**Films that contain tantalum and their calculated work function and density of states near the Fermi level**

Calculations with r2SCAN in the unnamed code supply the work function and density of states near the Fermi level of the 13 films that contain tantalum shown below. The crystal structures had previously been relaxed with PBE, and these calculations were made on the relaxed structures.

```
crystal,crystal structure,film,work function (eV),DOS within 0.2 eV of the Fermi level (states/eV per atom)
TaW3(0001),R-3m,3.7 Å,4.1,1.1
TiTaSi4(110),C2/m,3.4 Å,3.9,0.7
TiTaAl8(110),P2/m,10.2 Å,4.2,0.6
Ta3Mo3N4(110),P4mm,6.5 Å,3.6,0.6
HfTaNb2N4(11-20),P3m1,6.0 Å,4.0,0.5
TaWSi2Ge2(100),C2/m,12.3 Å,4.4,0.5
Ta3SiGe5(001),C2,13.5 Å,4.5,0.5
Ta2AsP(010),Imm2,6.8 Å,4.9,0.4
TaNi3(100),Pmmn,6.4 Å,4.8,0.4
Zr3Ta2C5(100),R-3m,11.2 Å,4.7,0.4
TaN(11-20),–,"10 Å, Ta at the surface",4.6,0.4
Ta4NbC5(100),C2/m,4.6 Å,4.5,0.4
TaWO4(100),P-42_1m,7.5 Å,4.8,0.1
```

- In general, a higher density of states near the Fermi level is accompanied by a smaller work function, though the relation is not strict.
- An exception is found in TaW3(0001) and Ta3Mo3N4(110). The density of states near the Fermi level of TaW3(0001) is higher (1.1 states/eV per atom against 0.6 states/eV per atom), but its work function, at 4.1 eV, is larger than that of Ta3Mo3N4(110), at 3.6 eV.
- Of the crystals in the table, Ta2AsP(010) has the largest work function, at 4.9 eV, and Ta3Mo3N4(110) the smallest, at 3.6 eV.
- The 3 crystals that contain nitrogen have a mean work function of 4.1 eV, while the remaining crystals have a mean of 4.5 eV.